**Computed substitution energy and distance to the site's neighbours of niobium-doped crystals**

Listed: 16 niobium-doped crystals, with their substitution energy and distance to the site's neighbours from PBE+D3(BJ) calculations in the unnamed plane-wave code.

```
crystal     crystal structure                      defect  substitution energy (eV)  mean distance to neighbours (Å)
WTeSe                      Cm  Nb-doped, cell of 24 atoms                     -0.84                            2.713
HfTiTe4                 P-3m1  Nb-doped, cell of 24 atoms                      1.21                            2.818
VMo3S8                   Imm2  Nb-doped, cell of 24 atoms                     -0.36                            2.428
TaMoS4                  P-6m2  Nb-doped, cell of 24 atoms                     -0.60                            2.452
Hf2TiSe6                P-3m1  Nb-doped, cell of 36 atoms                      1.00                            2.614
VWS4                    P-6m2  Nb-doped, cell of 24 atoms                     -0.52                            2.437
W2MoS6                     Cm  Nb-doped, cell of 36 atoms                     -0.64                            2.443
HfTaSeS3                 P3m1  Nb-doped, cell of 24 atoms                      1.75                            2.479
HfTiCl8                    P2  Nb-doped, cell of 40 atoms                      1.85                            2.436
W2Se3S                   P3m1  Nb-doped, cell of 24 atoms                     -0.93                            2.507
WMoSeS3                  P3m1  Nb-doped, cell of 24 atoms                     -0.82                            2.444
MoSeS                   P-6m2  Nb-doped, cell of 24 atoms                     -0.79                            2.447
VMoTeS3                  P3m1  Nb-doped, cell of 24 atoms                     -0.28                            2.405
W4SeS7                   P3m1  Nb-doped, cell of 48 atoms                     -0.73                            2.436
TaWSe3S                  P3m1  Nb-doped, cell of 24 atoms                     -0.07                            2.525
Hf3TiSe3S5               P3m1  Nb-doped, cell of 48 atoms                      1.00                            2.552
```

The distance to the site's neighbours does not follow the substitution energy in any clear way. For the 5 crystals that contain hafnium, the substitution energy averages 1.36 eV. For the remaining crystals it averages -0.60 eV.